For 12 point defects in crystals that contain germanium, the maximum gap near the Fermi level and outward shift of the neighbours were calculated with r2SCAN using the unnamed plane-wave code, and the results are given below.

<table>
<tr><th>crystal</th><th>crystal structure</th><th>defect</th><th>max. gap near the Fermi level (eV)</th><th>mean outward shift of neighbours (Å)</th></tr>
<tr><td>Si6GeSnO16</td><td>C2</td><td>O vacancy (site 4 of 8), cell of 23 atoms</td><td>5.179</td><td>-0.065</td></tr>
<tr><td>SiGeO4</td><td>Cmmm</td><td>Ge-on-Si antisite, cell of 48 atoms</td><td>3.994</td><td>0.071</td></tr>
<tr><td>SiGeSn2O8</td><td>P2</td><td>Sn-on-Ge antisite, cell of 48 atoms</td><td>3.009</td><td>0.117</td></tr>
<tr><td>Si3GeO8</td><td>C2</td><td>Si vacancy (site 2 of 2), cell of 23 atoms</td><td>2.862</td><td>-0.221</td></tr>
<tr><td>GeO2</td><td>P4_2/mnm</td><td>Ge vacancy, cell of 47 atoms</td><td>2.278</td><td>0.079</td></tr>
<tr><td>Hf2GeSnO8</td><td>Immm</td><td>O vacancy (next to 1 Ge, 1 Hf and 1 Sn), cell of 35 atoms</td><td>1.681</td><td>0.002</td></tr>
<tr><td>Sr3GeO5</td><td>P-43m</td><td>Ge vacancy, cell of 35 atoms</td><td>1.333</td><td>0.342</td></tr>
<tr><td>Zn2SiGeAs4</td><td>I-4</td><td>Si-on-Ge antisite, cell of 40 atoms</td><td>1.082</td><td>-0.065</td></tr>
<tr><td>ZrGeTe4</td><td>Cmc2_1</td><td>Te vacancy (site 1 of 4), cell of 35 atoms</td><td>0.755</td><td>-0.169</td></tr>
<tr><td>Si6GeSn3C2</td><td>P3</td><td>Si-on-C antisite (site 1 of 2), cell of 36 atoms</td><td>0.530</td><td>0.330</td></tr>
<tr><td>Sc2Au2GeSn</td><td>P-4m2</td><td>Sc vacancy (site 1 of 2), cell of 23 atoms</td><td>0.359</td><td>-0.001</td></tr>
<tr><td>Ti2Pt2SiGe</td><td>R3m</td><td>Si vacancy, cell of 23 atoms</td><td>0.273</td><td>0.074</td></tr>
</table>

The O vacancy in Si6GeSnO16 has the largest maximum gap near the Fermi level in the table, 5.179 eV, and the Si vacancy in Ti2Pt2SiGe has the smallest, 0.273 eV. No clear connection between the maximum gap near the Fermi level and the outward shift of the neighbours can be seen in this table. Grouping the crystals shows that the 7 which contain oxygen reach a mean maximum gap near the Fermi level of 2.905 eV, against 0.600 eV for the others.